### Worked example: volume per atom, formation energy and density of crystals that contain silicon

This table gives calculated values of volume per atom, formation energy and density for 8 crystals that contain silicon. The calculations were done with SevenNet-l3i5 in SevenNet 0.13.0. The mean atomic mass is fixed by the formula alone, so it does not depend on the calculations.

\begin{tabular}{lrrrrr}
\hline
crystal & structure & volume per atom (Å³) & formation energy (eV/atom) & mean atomic mass (u) & density (g/cm³) \\
\hline
ZrSi3O8 & P2/m & 9.242 & -2.641 & 25 & 4.544 \\
Ni4SiGe & Pmc2\_1 & 11.432 & -0.449 & 56 & 8.122 \\
CoNiSi2Ge2 & R-3m & 13.888 & -0.329 & 53 & 6.358 \\
PdRu4Si & P-6m2 & 14.015 & 0.067 & 90 & 10.639 \\
ZnSiO3 & Pbcm & 14.440 & -2.239 & 28 & 3.254 \\
HfPtSi & Pnma & 16.287 & -1.115 & 134 & 13.650 \\
La2MnCoSiGe & Pm & 20.653 & -0.590 & 82 & 6.598 \\
Zr2SiGeO8 & P3 & 24.770 & -2.680 & 34 & 2.297 \\
\hline
\end{tabular}

The highest formation energy in this table is that of PdRu4Si, 0.067 eV/atom, while the lowest is that of Zr2SiGeO8, -2.680 eV/atom. Broadly speaking, where the density is higher, the formation energy is higher as well. Compare HfPtSi with CoNiSi2Ge2. Although HfPtSi has the higher density of the two (13.650 g/cm³ and 6.358 g/cm³), its formation energy of -1.115 eV/atom is lower than the -0.329 eV/atom of CoNiSi2Ge2. Splitting the table in two is useful here: the 3 crystals that contain oxygen average -2.520 eV/atom in formation energy, and the others average -0.483 eV/atom.